# Computed formation energy and band gap for crystals that contain oxygen

Here we look at 10 crystals that contain oxygen. For each one, the formation energy and band gap were computed with r2SCAN, using VASP, and the results are collected in the table.

| crystal | formation energy (eV/atom) | band gap (eV) |
|---|---|---|
| NaFeBi2O6 (R3) | -1.38 | 0.541 |
| Ca3GaO (Pm-3m) | -1.52 | 0.000 |
| Ba2SrPbO (P4/mmm) | -1.57 | 0.000 |
| WO2 (P4_2/mnm) | -2.02 | 0.000 |
| TiRuW2O8 (Cm) | -2.13 | 0.000 |
| SrCaNb2O6 (I-42m) | -3.10 | 0.000 |
| ZrHf2GeO8 (C2/m) | -3.30 | 2.954 |
| BaSrTiO4 (I4mm) | -3.31 | 2.329 |
| ScAlO3 (I4/mcm) | -3.44 | 3.188 |
| La4ZrSi2O12 (R-3) | -3.52 | 4.373 |

A crystal with a higher formation energy will, more often than not, have a smaller band gap. Not every pair follows this rule. NaFeBi2O6 has a higher formation energy than WO2 (-1.38 eV/atom against -2.02 eV/atom), yet its band gap is larger: 0.541 eV against 0.000 eV.